A table of crystals of three elements with their formation energy and volume per atom

The table below lists the formation energy and volume per atom of 11 crystals of three elements, all calculated with PET-OMAD-S in UPET.

```
crystal               formation energy (eV/atom)  volume per atom (Å³)
LiGaC (half-Heusler)                        0.11                 10.04
Ta3CN2 (Imm2)                              -0.98                 11.47
HfSiC2 (Pm)                                -0.15                 12.14
GaBiH6 (Fm-3m)                              0.32                 13.95
ZrHf3Si8 (Cm)                              -0.69                 16.00
Mg2ZnSi2 (P2/c)                             0.05                 18.53
Mg2PtPb (P6_3/mmc)                         -0.36                 20.37
NbPbS2 (P6_3/mmc)                          -0.98                 21.33
Pb4Te3Se (C2/m)                            -0.41                 32.15
Pb3SbP (Pmm2)                               0.20                 33.56
Mg2Cd3Te5 (R3m)                            -0.56                 33.87
```

The volume per atom ranges from 10.04 Å³ for LiGaC up to 33.87 Å³ for Mg2Cd3Te5. In this table, the volume per atom and the formation energy show no clear relation to each other.